Below you will find 9 crystals that contain mercury, each with its effective electron mass, effective hole mass and band gap as calculated in GPAW with GLLB-SC. Before these calculations, the structures were relaxed with PBEsol, which is a different method from the one used for the values here.

| crystal | structure | electron mass (mₑ) | hole mass (mₑ) | band gap (eV) |
|---|---|---|---|---|
| MgBeHg2S4 | P3m1 | 0.214 | 0.50 | 1.080 |
| Zn2HgSeS2 | Imm2 | 0.122 | 0.29 | 1.421 |
| MgCd2HgSe4 | Cm | 0.119 | 0.29 | 1.541 |
| Zn2BeHgTe4 | C2 | 0.113 | 0.21 | 1.673 |
| MgZnHgTe3 | C222_1 | 0.122 | 0.39 | 1.732 |
| ZnCd2HgS4 | P-4m2 | 0.147 | 0.35 | 1.777 |
| Al2HgTe4 | I-4 | 0.287 | 0.29 | 1.909 |
| BeHgS2 | P-4m2 | 0.212 | 0.39 | 2.249 |
| Cs2HgO2 | I4/mmm | 0.938 | 1.72 | 4.521 |

As a rough guide, the crystals whose effective hole mass is larger are mostly also the ones whose effective electron mass is larger. An example that does not fit is MgZnHgTe3, whose effective hole mass of 0.39 mₑ is larger than the 0.29 mₑ of Al2HgTe4, while its effective electron mass, at 0.122 mₑ, is smaller than the 0.287 mₑ of Al2HgTe4. The effective hole mass is largest for Cs2HgO2 (1.72 mₑ) and smallest for Zn2BeHgTe4 (0.21 mₑ).